## The net spin moments per atom of crystals that contain nickel

Calculations with HISS, carried out in the unnamed plane-wave code, provide the net spin moments per atom of the 8 crystals that contain nickel listed in the table below. The mean atomic mass listed in the table is not a result of the calculations but follows directly from the chemical formula.

| crystal | mean atomic mass (u) | net moment per atom (μB) |
|---|---|---|
| MnAlNi2 (Heusler) | 49.8 | 1.50 |
| GaNi9Ge2 (P-3m1) | 61.9 | 0.42 |
| Mg4ZnNi3O8 (P-6m2) | 29.2 | 0.38 |
| Ga2Ni9Ge (P-3m1) | 61.7 | 0.33 |
| NiWO4 (P2/c) | 51.1 | 0.33 |
| GaNi3 (Cu3Au type) | 61.5 | 0.32 |
| Lu2NiO4 (I4/mmm) | 67.5 | 0.00 |
| Al2NiS4 (C2/m) | 34.4 | 0.00 |

No clear connection between the net spin moment per atom and the mean atomic mass can be discerned in these data.